A comparison of effective electron mass and band gap across crystals that contain scandium

The table below lists the effective electron mass and band gap of 9 crystals that contain scandium, all calculated with PBE in CP2K 2026.2. Prior to the calculations reported here, each structure was relaxed with PBEsol.

\begin{tabular}{lrr}
\hline
crystal & electron mass (mₑ) & band gap (eV) \\
\hline
ScHf2TaO8 (I-4) & 1.74 & 3.8 \\
YScO3 (P-3m1) & 1.04 & 3.6 \\
Sc2O3 (P-3m1) & 0.92 & 3.5 \\
Sc3InSi4O14 (C2) & 0.68 & 4.1 \\
Li4ScNbN4 (P2/m) & 0.59 & 1.0 \\
La2ScAlO6 (Fm-3m) & 0.45 & 3.0 \\
Y2ScInN4 (R-3m) & 0.40 & 0.8 \\
YSc2AlGaN5 (Cm) & 0.37 & 0.9 \\
Y6ScGaN8 (P2/m) & 0.19 & 0.3 \\
\hline
\end{tabular}

Sc3InSi4O14 comes out with the largest band gap in the table, 4.1 eV, whilst Y6ScGaN8 has the smallest band gap, 0.3 eV. There is a general tendency for the band gap to be larger where the effective electron mass is larger.

YScO3 and Sc3InSi4O14 are a case where the tendency fails, since YScO3 has the larger effective electron mass (1.04 mₑ compared with 0.68 mₑ) but a band gap that is smaller (3.6 eV compared with 4.1 eV). The mean band gap is 3.6 eV for the 5 crystals that contain oxygen and 0.8 eV for all the others. Measured band gaps are usually larger than those calculated with PBE.